Listed below are 7 crystals that contain tellurium with their volume per atom and effective hole mass. The values were calculated in VASP 6.6.1 at the PBEsol level.

| crystal | structure | volume per atom (Å³) | hole mass (mₑ) |
|---|---|---|---|
| Zn2Be2Te2SeS | P3m1 | 21.61 | 0.3 |
| Zn5CdTe5Se | P3m1 | 27.99 | 0.2 |
| MgZn3Te4 | Pm | 29.31 | 0.3 |
| MgZnTe2 | Cm | 30.64 | 0.3 |
| SrLi3GaTe4 | P-43m | 30.72 | 0.8 |
| Mg4HgTe5 | R3m | 33.64 | 0.2 |
| In2Te3 | I4_1md | 40.65 | 0.3 |

Within this table, no clear connection was found between the volume per atom of a crystal and its effective hole mass. The calculated volume per atom was largest for In2Te3 (40.65 Å³) and smallest for Zn2Be2Te2SeS (21.61 Å³).